**Calculated gap between filled and empty levels and defect formation energy: point defects in crystals that contain oxygen**

Here we have 7 point defects in crystals that contain oxygen, and for each one the table lists the gap between filled and empty levels and defect formation energy, all calculated with PBEsol in VASP 6.6.1.

```
crystal    crystal structure                                      defect  gap between filled and empty levels (eV)  defect formation energy (eV)
SiO2                      P1   O vacancy (site 1 of 8), cell of 23 atoms                                      4.73                          1.35
Zr2SiGeO8                I-4  O vacancy (next to 1 Ge), cell of 23 atoms                                      2.75                          3.95
HfTiSi2O8                 P3   O vacancy (site 4 of 4), cell of 35 atoms                                      2.59                          5.70
AlGaIn2O6                 R3                Al vacancy, cell of 39 atoms                                      0.00                         12.22
CuAg7O4                 R-3m  Ag vacancy (site 3 of 3), cell of 23 atoms                                      0.00                          0.55
HfSnO4                  Cmmm                Hf vacancy, cell of 23 atoms                                      0.00                         17.57
TiO2                P4_2/mnm           Li interstitial, cell of 25 atoms                                      0.00                         -1.20
```

Knowing the gap between filled and empty levels of one of these crystals wouldn't let us guess its defect formation energy with any confidence. Of all the crystals here, the Hf vacancy in HfSnO4 gives the highest defect formation energy, 17.57 eV, and the Li interstitial in TiO2 the lowest defect formation energy, -1.20 eV.